### Density and volume per atom of crystals of space group I4/mmm

The values of density and volume per atom below were calculated, not measured. They cover 11 crystals of space group I4/mmm and were obtained with SevenNet-0 in SevenNet.

```
crystal   density (g/cm³)  volume per atom (Å³)
Li5Br4F              3.07                  20.2
CaCu2Sn2             6.19                  21.7
BaRh2P2              6.53                  20.6
BaFe2As2             6.61                  20.0
BaCo2Ge2             6.80                  19.6
GdC2                 6.90                  14.5
TlNi2S2              6.92                  18.5
SrPd2Ge2             7.22                  20.5
GdPd2P2              8.44                  17.0
CrNi3                8.58                  11.0
CoRu8               11.68                  13.7
```

The density and the volume per atom tend to move in opposite directions. SrPd2Ge2 and BaCo2Ge2 go against the tendency. The density is higher for SrPd2Ge2, at 7.22 g/cm³ against 6.80 g/cm³. Its volume per atom is still larger, at 20.5 Å³ against 19.6 Å³. Despite its larger volume per atom, SrPd2Ge2 has the higher density. Its mean atomic mass is 89.14 u, while that of BaCo2Ge2 is 80.09 u. The heavier atoms outweigh the extra volume. A further exception is BaRh2P2 compared with Li5Br4F. The density of BaRh2P2 is higher: 6.53 g/cm³ versus 3.07 g/cm³. Its volume per atom is still larger: 20.6 Å³ versus 20.2 Å³. The higher density of BaRh2P2 compared with Li5Br4F comes from atomic mass. The mean atomic mass is 81.02 u for BaRh2P2 and 37.33 u for Li5Br4F. This more than makes up for the larger volume per atom of BaRh2P2.